Outward shift of the neighbours, gap between filled and empty levels and maximum shift of a host atom of lead vacancies in crystals that contain oxygen

The outward shift of the neighbours, gap between filled and empty levels and maximum shift of a host atom below were calculated for 10 lead vacancies in crystals that contain oxygen with PBEsol, using VASP.

| crystal | crystal structure | defect | mean outward shift of neighbours (Å) | gap between filled and empty levels (eV) | max. shift of a host atom (Å) |
|---|---|---|---|---|---|
| HfTi4Pb5O15 | Cm | Pb vacancy (site 4 of 5), cell of 24 atoms | 0.069 | 0.00 | 0.19 |
| TiSnPb2O6 | R3m | Pb vacancy (site 2 of 2), cell of 29 atoms | 0.161 | 0.00 | 0.20 |
| BaPbO3 | Imma | Pb vacancy, cell of 29 atoms | 0.100 | 0.00 | 0.26 |
| NbAlPb2O6 | P4/mmm | Pb vacancy, cell of 29 atoms | 0.044 | 0.00 | 0.48 |
| HfTiPb2O6 | Amm2 | Pb vacancy, cell of 29 atoms | 0.284 | 0.00 | 0.36 |
| PbHBrO | Pnma | Pb vacancy, cell of 31 atoms | 0.267 | 0.29 | 0.87 |
| MoPbO4 | I4_1/a | Pb vacancy, cell of 23 atoms | 0.230 | 0.48 | 0.69 |
| Ti2SnPb3O9 | Pm | Pb vacancy (site 2 of 3), cell of 29 atoms | 0.214 | 0.71 | 0.58 |
| ZrTi2Pb3O9 | Pm | Pb vacancy (8-fold site), cell of 29 atoms | 0.220 | 0.91 | 0.69 |
| ZrTiPb2O6 | Pmm2 | Pb vacancy, cell of 29 atoms | 0.209 | 1.11 | 0.78 |

In most cases, a crystal with a larger maximum shift of a host atom also has a larger gap between filled and empty levels. One exception is the Pb vacancy in PbHBrO compared with the Pb vacancy in ZrTi2Pb3O9: a larger maximum shift of a host atom (0.87 Å against 0.69 Å), but a smaller gap between filled and empty levels (0.29 eV against 0.91 eV).